Crystals of space group I-42m: band gaps

This entry gives band gaps for 6 crystals of space group I-42m. The values come from r2SCAN calculations in the unnamed code. Relaxation of the structures was done earlier, with PBEsol. Mean atomic mass comes from the formula alone, not from the calculations.

```
crystal	band gap (eV)	mean atomic mass (u)
Cu2HgSnSe4	0.000	95
MnCu2SnS4	0.000	54
ZnAu2SnTe4	0.000	136
MgCu2SnSe4	0.226	73
ZnGa2S4	2.530	48
Li3PS4	3.266	23
```

There is a tendency here. Crystals with a larger band gap usually have a lower mean atomic mass. Compare MgCu2SnSe4 with MnCu2SnS4. MgCu2SnSe4 has the larger band gap (0.226 eV against 0.000 eV), but its mean atomic mass is higher (73 u against 54 u).